The minimum direct gap and effective electron mass of crystals that contain indium

Below, the minimum direct gap and effective electron mass of 6 crystals that contain indium are shown. These values were obtained from rSCAN calculations in VASP 6.6.1. Relaxation of the structures was done beforehand, with HSE06. The mean atomic mass is fixed by the formula. It is not obtained from the calculations.

| crystal | structure | minimum direct gap (eV) | mean atomic mass (u) | electron mass (mₑ) |
|---|---|---|---|---|
| In2Ag2TeSe3 | C2 | 0.4 | 101.24 | 0.06 |
| In3Os | P4_2/mnm | 0.9 | 133.67 | 0.56 |
| In3Ru | P4_2/mnm | 0.7 | 111.38 | 0.70 |
| InPF6 | R-3 | 5.3 | 32.47 | 0.75 |
| InAsF6 | R-3 | 4.4 | 37.97 | 0.77 |
| InSbF6 | R-3 | 3.9 | 43.82 | 0.82 |

The minimum direct gap ranges from 0.4 eV for In2Ag2TeSe3 to 5.3 eV for InPF6. When the crystals are compared, a larger minimum direct gap is usually matched by a lower mean atomic mass. One exception is In3Os compared with In2Ag2TeSe3: In3Os has the larger minimum direct gap of the two (0.9 eV against 0.4 eV), yet its mean atomic mass is higher (133.67 u against 101.24 u). Down one group, with all else kept, the minimum direct gap falls step by step: InPF6 5.3 eV, InAsF6 4.4 eV, InSbF6 3.9 eV.